## Calculated defect formation energy, maximum shift of a host atom and density of states near the Fermi level across platinum vacancies in crystals that contain platinum

Calculations with r2SCAN in the unnamed plane-wave code supplied the defect formation energy, maximum shift of a host atom and density of states near the Fermi level shown here for 9 platinum vacancies in crystals that contain platinum.

| crystal | crystal structure | defect | defect formation energy (eV) | max. shift of a host atom (Å) | DOS within 0.4 eV of the Fermi level (states/eV per atom) |
|---|---|---|---|---|---|
| TiPt | Pmma | Pt vacancy, cell of 31 atoms | 1.29 | 0.1 | 0.90 |
| NbCo4Pt | F-43m | Pt vacancy, cell of 23 atoms | 3.20 | 0.0 | 0.89 |
| AuPt7 | Fm-3m | Pt vacancy (next to 12 Pt), cell of 31 atoms | 1.20 | 0.1 | 1.17 |
| Pt2Si3 | P6_3/mmc | Pt vacancy, cell of 29 atoms | 2.54 | 0.7 | 0.23 |
| YGa3Pt | I-4m2 | Pt vacancy, cell of 24 atoms | 1.96 | 0.1 | 0.36 |
| Pt | fcc | Pt vacancy, cell of 26 atoms | 0.62 | 0.1 | 1.38 |
| MnPt8 | I4/mmm | Pt vacancy (next to 2 Mn and 10 Pt), cell of 26 atoms | 0.73 | 0.1 | 1.01 |
| Fe9CoPt2 | P2/m | Pt vacancy, cell of 23 atoms | 2.31 | 0.2 | 0.50 |
| La3Pt3Bi4 | I-43d | Pt vacancy, cell of 39 atoms | 1.16 | 0.1 | 0.75 |

At 3.20 eV, the defect formation energy of the Pt vacancy in NbCo4Pt is the highest listed. The Pt vacancy in Pt sits at the other end with 0.62 eV. In general, a higher density of states near the Fermi level goes with a lower defect formation energy in this table. The Pt vacancy in NbCo4Pt and the Pt vacancy in YGa3Pt run against this tendency: the Pt vacancy in NbCo4Pt has the higher density of states near the Fermi level of the two (0.89 states/eV per atom against 0.36 states/eV per atom), yet its defect formation energy is higher (3.20 eV against 1.96 eV). For the Pt vacancy in TiPt and the Pt vacancy in NbCo4Pt, the density of states near the Fermi level hardly differs (0.90 states/eV per atom against 0.89 states/eV per atom), while the defect formation energy does (1.29 eV against 3.20 eV).